The table gives band gaps of 12 crystals of four elements. These are calculated values, obtained with PW91 in Quantum ESPRESSO 7.5. The crystal structures were relaxed beforehand with LDA. Mean atomic mass is included for reference. It is derived from the formula alone.

| crystal | structure | band gap (eV) | mean atomic mass (u) |
|---|---|---|---|
| Mg2TiGeO6 | R3 | 3.4 | 26.51 |
| Sc2Al3GaN6 | P3m1 | 1.1 | 27.05 |
| Y2Al3GaN6 | P3m1 | 0.6 | 34.38 |
| Al3GaIn2N6 | P3m1 | 2.0 | 38.70 |
| SiGeSe2S2 | C2 | 1.6 | 53.80 |
| AlGa3As3P | Pm | 1.0 | 61.49 |
| Ga3InAs3P | Pm | 0.3 | 72.47 |
| AlIn4As2P3 | R3m | 0.5 | 72.90 |
| Os2P2NCl | Pc | 0.2 | 81.98 |
| CuBiSeO | P4/nmm | 0.4 | 91.87 |
| BaZrAg2Sb4 | P4mm | 0.0 | 116.42 |
| BaHfAg2Sb4 | P4mm | 0.0 | 127.33 |

Crystals with a higher mean atomic mass mostly have a smaller band gap. Al3GaIn2N6 and Sc2Al3GaN6 go against this. Al3GaIn2N6 has the higher mean atomic mass (38.70 u against 27.05 u), yet its band gap is larger: 2.0 eV against 1.1 eV. The same kind of exception occurs for SiGeSe2S2 and Y2Al3GaN6. SiGeSe2S2 has the higher mean atomic mass, 53.80 u compared with 34.38 u. Its band gap, however, is larger, 1.6 eV compared with 0.6 eV. Band gaps from PW91 are usually smaller than measured ones. These calculations do not show whether all of these crystals can be made. Some exist only on paper.